Below are 8 crystals that contain nitrogen. Their band gaps come from RPBE calculations run in VASP 6.6.1. All structures used here come from an earlier relaxation with PBE. The mean atomic mass is read off the formula, so it does not depend on the calculations.

```
crystal	structure	band gap (eV)	mean atomic mass (u)
AlIn2As2N	Imm2	0.0	70.1
Si3N4	P6_3/m	4.3	20.0
GaAlN2	P3m1	2.6	31.2
Ga6SbAs3PN	Cm	0.0	67.5
NaGe2N3	Cmc2_1	2.4	35.0
HfTi4N5	Immm	0.0	44.0
Y2InN3	I4/mmm	0.9	55.8
Zr2CN	P4mm	0.0	52.1
```

In most cases a crystal whose band gap is larger than another's has a mean atomic mass that is lower. Compare Y2InN3 and HfTi4N5: the band gap is 0.9 eV for Y2InN3 and 0.0 eV for HfTi4N5, while the mean atomic mass is 55.8 u and 44.0 u. So here the larger band gap goes with the higher mean atomic mass.